Crystals of space group I-4m2: bulk modulus, maximum zone-centre phonon frequency without LO shift and formation energy

Below you will find 14 crystals of space group I-4m2, each with its bulk modulus, maximum zone-centre phonon frequency without LO shift and formation energy. These numbers were calculated, not measured: the method is PBEsol, and the program is Quantum ESPRESSO.

| crystal | bulk modulus (GPa) | max. phonon at Γ, no LO shift (cm⁻¹) | formation energy (eV/atom) |
|---|---|---|---|
| In2BP3 | 85.9 | 604 | 0.0520 |
| SiGe9 | 70.0 | 388 | 0.0104 |
| Hg3SeS2 | 57.0 | 256 | −0.1799 |
| Hg3Se2S | 53.4 | 227 | −0.1840 |
| MgHg2Te3 | 39.7 | 254 | −0.3422 |
| Zn2HgTe2Se | 51.8 | 189 | −0.3470 |
| Al2InAs2N | 85.6 | 433 | −0.3491 |
| ZnCd2Te3 | 45.0 | 175 | −0.3630 |
| AlGa2As2P | 75.5 | 388 | −0.3751 |
| Al2InAsP2 | 75.0 | 418 | −0.3990 |
| Zn3Te2Se | 55.1 | 207 | −0.4626 |
| HfNiRuSi2 | 203.6 | 544 | −0.7721 |
| Al3PN2 | 146.4 | 647 | −0.9522 |
| ZrGeO4 | 180.4 | 715 | −2.5251 |

The highest maximum zone-centre phonon frequency without LO shift belongs to ZrGeO4 (715 cm⁻¹), and the lowest to ZnCd2Te3 (175 cm⁻¹). There is a tendency here: a higher bulk modulus usually goes along with a higher maximum zone-centre phonon frequency without LO shift. Zn2HgTe2Se and MgHg2Te3 go against this. With 51.8 GPa, Zn2HgTe2Se has the higher bulk modulus (for MgHg2Te3 it is 39.7 GPa), but the maximum zone-centre phonon frequency without LO shift of Zn2HgTe2Se, 189 cm⁻¹, is lower than that of MgHg2Te3, 254 cm⁻¹. HfNiRuSi2 and Al3PN2 are another exception: HfNiRuSi2 has the higher bulk modulus (203.6 GPa against 146.4 GPa), yet its maximum zone-centre phonon frequency without LO shift is lower than that of Al3PN2 (544 cm⁻¹ against 647 cm⁻¹). If you take only the 4 crystals that contain tellurium, their maximum zone-centre phonon frequency without LO shift averages 206 cm⁻¹, compared with 462 cm⁻¹ for the rest. Keep in mind that calculations like these don't tell us whether all of these crystals can actually be made. Some of them exist only on paper.